Survey of minimum direct gap, ionisation energy and electron affinity in films that contain oxygen

Listed below are 7 films that contain oxygen with their minimum direct gap, ionisation energy and electron affinity. All values were computed with revPBE using GPAW 26.7.0. All structures had been relaxed with PBEsol before these calculations.

\begin{tabular}{lrrrrr}
\hline
crystal & crystal structure & film & minimum direct gap (eV) & ionisation energy (eV) & electron affinity (eV) \\
\hline
Ba2SnO4(001) & I4/mmm & 19.9 Å & 2.522 & 3.59 & 1.1 \\
Cu2O(111) & Pn-3m & 9.8 Å & 0.577 & 4.60 & 4.0 \\
MgZnO2(11-20) & P3m1 & 6.5 Å & 2.319 & 5.68 & 3.4 \\
Ga2O3(0001) & R-3c & 4.5 Å & 2.524 & 6.01 & 3.5 \\
ZrO2(110) & I4\_1/amd & 8.5 Å & 3.448 & 6.23 & 2.8 \\
YNbO4(001) & P2/c & 13.1 Å & 3.576 & 7.06 & 3.7 \\
SiO2(0001) & P3\_221 & 7.3 Å & 3.820 & 8.37 & 4.6 \\
\hline
\end{tabular}

No crystal in the table exceeds the minimum direct gap of SiO2(0001), which is 3.820 eV. None falls below that of Cu2O(111), which is 0.577 eV. Where the ionisation energy is higher, the minimum direct gap is mostly larger too. Cu2O(111) and Ba2SnO4(001) depart from this. Cu2O(111) has the higher ionisation energy (4.60 eV against 3.59 eV), yet its minimum direct gap is smaller (0.577 eV against 2.522 eV).